### Computed values of distance to the site's neighbours and change in volume per atom for point defects in crystals that contain copper

In the following table I have gathered the distance to the site's neighbours and change in volume per atom of 6 point defects in crystals that contain copper, which were obtained from PBE calculations carried out in GPAW 26.7.0.

```
crystal  crystal structure                      defect  mean distance to neighbours (Å)  change in volume (%)
NaCuAs            P6_3/mmc  Ti-doped, cell of 24 atoms                            2.957                -7.839
CuAg2Sn               Pmm2                      25% Ga                            2.853                -2.576
BaCuP             P6_3/mmc                    12.5% Zn                            2.460                 0.596
Al5Cu3                  Pm                    8.33% Ag                            2.791                 1.481
ZnCu4                 I4/m                      25% Au                            2.663                 2.008
Cu                     fcc  Au-doped, cell of 27 atoms                            2.641                 2.196
```

- The distance to the site's neighbours and the change in volume per atom appear to be inversely linked, since a larger distance to the site's neighbours generally comes with a smaller change in volume per atom in this set.
- Not all crystals fit this pattern, as the case of ZnCu4 with 25% Au and BaCuP with 12.5% Zn shows: the distance to the site's neighbours of ZnCu4 with 25% Au is larger (2.663 Å against 2.460 Å), while its change in volume per atom is larger (2.008 % against 0.596 %).
- The change in volume per atom ranges from -7.839 % for Ti-doped NaCuAs, which has the smallest change in volume per atom, up to 2.196 % for Au-doped Cu, which has the largest change in volume per atom.